## Table of crystals that contain nitrogen: density and mean nearest-neighbour distance

Calculated density and mean nearest-neighbour distance are given for 16 crystals that contain nitrogen. The calculations were done with RPBE in GPAW. The mean atomic mass is not a result of the calculations. It follows from the formula.

| crystal | mean atomic mass (u) | density (g/cm³) | mean nearest-neighbour distance (Å) |
|---|---|---|---|
| HfTiN2 (P4/mmm) | 64 | 9.57 | 2.22 |
| NbN (rock salt) | 53 | 8.17 | 2.22 |
| ZrN (NiAs type) | 53 | 7.15 | 2.31 |
| YInN2 (R-3m) | 58 | 6.84 | 2.41 |
| InAlN2 (R-3m) | 42 | 6.46 | 2.17 |
| ScInN2 (R-3m) | 47 | 6.26 | 2.30 |
| GaInN2 (P3m1) | 53 | 6.15 | 2.05 |
| TiN (rock salt) | 31 | 5.25 | 2.14 |
| InAlN2 (P3m1) | 42 | 5.21 | 1.98 |
| AlGa2N3 (I-4m2) | 35 | 4.85 | 1.96 |
| AlGa2As2N (I-4m2) | 55 | 4.63 | 2.30 |
| ScN (rock salt) | 29 | 4.19 | 2.27 |
| Mg3SiGe2N6 (P31m) | 28 | 3.74 | 1.85 |
| ScAlN2 (P3m1) | 25 | 3.23 | 1.97 |
| MgSiN2 (P3m1) | 20 | 2.93 | 1.81 |
| Al2PN (P3m1) | 25 | 2.63 | 2.05 |

The density and the mean atomic mass tend to rise together. A higher density is mostly found with a higher mean atomic mass. One exception is InAlN2 (R-3m) compared with AlGa2As2N: InAlN2 (R-3m) has the higher density of the two (6.46 g/cm³ against 4.63 g/cm³), yet its mean atomic mass is lower (42 u against 55 u). Why is AlGa2As2N less dense than InAlN2 (R-3m) despite heavier atoms? The volume per atom is 19.744 Å³ for AlGa2As2N and 10.905 Å³ for InAlN2 (R-3m). Density equals the mean atomic mass divided by this volume, so the larger volume of AlGa2As2N explains the result. The density ranges from 2.63 g/cm³ for Al2PN to 9.57 g/cm³ for HfTiN2. Volumes calculated with RPBE are usually slightly larger than measured ones. As a result, densities are slightly too low.